**Calculated distance to the site's neighbours, change in volume per atom and maximum gap near the Fermi level of point defects in crystals that contain arsenic**

Below are 6 point defects in crystals that contain arsenic with their distance to the site's neighbours, change in volume per atom and maximum gap near the Fermi level. The values come from PBEsol calculations in CP2K.

| crystal | crystal structure | defect | mean distance to neighbours (Å) | change in volume (%) | max. gap near the Fermi level (eV) |
|---|---|---|---|---|---|
| AlIn2AsP2 | P3m1 | Te-doped, cell of 24 atoms | 2.844 | 2.56 | 0.5 |
| PtAs2 | Pa-3 | Ir-doped, cell of 24 atoms | 2.472 | -0.30 | 0.2 |
| NaZnAs | P4/nmm | 25% Te, +2.25% biaxial strain in the (001) plane | 2.819 | 2.97 | 0.4 |
| Al2GaAs3 | P3m1 | Te-doped, cell of 24 atoms | 2.700 | 2.82 | 0.9 |
| AlInAsP | Pmm2 | Zn-doped, cell of 24 atoms | 2.402 | -0.40 | 0.6 |
| Al2AsP | P-4m2 | Ge-doped, cell of 32 atoms | 2.458 | 0.33 | 0.9 |

At 2.97 %, the change in volume per atom of NaZnAs with 25% Te is the largest in the table. That of Zn-doped AlInAsP, -0.40 %, is the smallest. The distance to the site's neighbours and the change in volume per atom tend to rise together. Compare Te-doped AlIn2AsP2 with NaZnAs with 25% Te: the distance to the site's neighbours is 2.844 Å and 2.819 Å respectively, so Te-doped AlIn2AsP2 has the larger distance to the site's neighbours, yet its change in volume per atom is smaller (2.56 % against 2.97 %).